This table lists density, band gap and volume per atom for 15 crystals that contain oxygen, all calculated with LDA in VASP.

\begin{tabular}{lrrrr}
\hline
crystal & structure & density (g/cm³) & band gap (eV) & volume per atom (Å³) \\
\hline
NaSbO3 & cubic perovskite & 5.4 & 0.000 & 11.8 \\
CdCu2O4 & R3m & 6.6 & 0.000 & 10.9 \\
TaO2 & Pa-3 & 11.3 & 0.000 & 10.4 \\
TaMoO4 & P-42\_1m & 8.5 & 0.000 & 11.1 \\
NaAgO & P4/nmm & 5.9 & 0.000 & 13.8 \\
Ag2SiTeO6 & R3 & 6.6 & 0.445 & 11.8 \\
Sr2AgSbO6 & I4/m & 6.4 & 0.806 & 12.9 \\
CaCdSn2O4 & Pm & 5.4 & 0.836 & 17.4 \\
AlGa2Ag3O6 & C2/m & 7.2 & 1.134 & 11.2 \\
SrSnO3 & R-3c & 6.5 & 2.114 & 13.0 \\
LaYCu2O4 & P2/m & 5.5 & 2.200 & 16.0 \\
SnSiO4 & P321 & 3.0 & 2.216 & 19.2 \\
LuGaIn2O6 & R3 & 8.1 & 2.316 & 11.7 \\
LaLuO3 & R-3c & 8.5 & 3.803 & 14.1 \\
HfGeO4 & Pc & 8.6 & 3.823 & 10.1 \\
\hline
\end{tabular}

Volume per atom and density mostly pull in opposite directions in this table. LaLuO3 and NaSbO3 don't follow the trend. The volume per atom of LaLuO3 is 14.1 Å³, that of NaSbO3 11.8 Å³, yet LaLuO3 has the higher density: 8.5 g/cm³ against 5.4 g/cm³. So LaLuO3 has more volume per atom than NaSbO3 and is still denser. The reason is mass: on average its atoms weigh 72.38 u, against 38.55 u for NaSbO3. Likewise, for LuGaIn2O6 and CdCu2O4 the volume per atom is larger for LuGaIn2O6 (11.7 Å³ vs. 10.9 Å³), while the density of LuGaIn2O6 is higher, 8.1 g/cm³ against 6.6 g/cm³. For LuGaIn2O6, the larger volume per atom would point to a lower density, but its atoms are heavier on average, 57.03 u versus 43.36 u for CdCu2O4. With density being mean atomic mass over volume per atom, that makes LuGaIn2O6 the denser one. The 3 crystals that contain tin have a mean density of 5.0 g/cm³, the rest 7.4 g/cm³.

These calculations don't show which of the crystals can be made. A few of them are known only on paper.